For 8 point defects in crystals that contain oxygen we compute the distance to the site's neighbours and change in volume per atom with AM05 in VASP 6.6.1. The table gives the values.

```
crystal    crystal structure                      defect  mean distance to neighbours (Å)  change in volume (%)
ZrO2                P4_2/nmc  La-doped, cell of 24 atoms                            2.379                   4.8
TiNbPb2O6               Pmm2                     16.7% N                            2.291                   6.7
ZnO                rock salt                     12.5% Y                            2.246                   8.7
RuO2                  rutile                      25% Bi                            2.199                  11.3
AlBiO3                   R3c  In-doped, cell of 40 atoms                            2.113                   4.1
TiSiO4                  Cmmm                     12.5% F                            2.063                   2.0
SiSn6O8                F-43m                    16.7% Ge                            1.881                  −2.2
CsAlO2                 Fd-3m   N-doped, cell of 32 atoms                            1.845                   1.0
```

Sorting by distance to the site's neighbours, we find that the change in volume per atom mostly rises along with it. A case that does not fit is the comparison of La-doped ZrO2 (distance to the site's neighbours 2.379 Å, change in volume per atom 4.8 %) with RuO2 with 25% Bi (distance to the site's neighbours 2.199 Å, change in volume per atom 11.3 %), where the larger distance to the site's neighbours is accompanied by a smaller change in volume per atom.